# Calculated formation energy and density of states near the Fermi level of crystals of space group P-3m1 that contain nitrogen

The following table holds the formation energy and density of states near the Fermi level of 9 crystals of space group P-3m1 that contain nitrogen. The values come from calculations in SIESTA with PBEsol. Unlike the other columns, the mean atomic mass comes directly from the formula.

```
crystal   formation energy (eV/atom)  mean atomic mass (u)  DOS within 0.2 eV of the Fermi level (states/eV per atom)
Ti2VC2N                        -1.28                    31                                                        0.3
HfRu2N3                        -0.58                    70                                                        0.6
Ta4CN3                         -1.16                    97                                                        0.3
HfW2N3                         -0.86                    98                                                        0.4
HfNb2N3                        -1.68                    68                                                        0.4
HfTi2C2N                       -1.39                    52                                                        0.2
HfW2CN2                        -0.71                    98                                                        0.4
LuSc2N3                        -2.31                    51                                                        0.0
Zr2NbN3                        -1.92                    53                                                        0.4
```

Crystals with a higher formation energy tend to have a higher mean atomic mass. Compared with Zr2NbN3, Ti2VC2N has a higher formation energy (-1.28 eV/atom against -1.92 eV/atom) but a mean atomic mass that is lower (31 u against 53 u). This pair runs against the tendency.